**Band gaps across crystals of two elements**

This section reports the band gaps of 11 crystals of two elements. The values were computed at the HSE03 level using VASP. Mean atomic masses are taken from the formula of each crystal.

```
crystal     structure  mean atomic mass (u)  band gap (eV)
AlN       zinc blende                  20.5           4.33
K2Se     antifluorite                  52.4           2.82
K2S      antifluorite                  36.8           3.09
NaF         rock salt                  21.0           8.15
CaO         rock salt                  28.0           5.04
SiO2            I-42d                  20.0           7.44
MgS          wurtzite                  28.2           4.28
AgI         rock salt                 117.4           1.69
BeS       zinc blende                  20.5           3.85
MgS       zinc blende                  28.2           4.29
BAs       zinc blende                  42.9           1.78
```

In general, the band gap falls as the mean atomic mass rises, though not in every case. CaO and BeS run against this tendency. CaO has the higher mean atomic mass (28.0 u against 20.5 u), yet its band gap is larger (5.04 eV against 3.85 eV).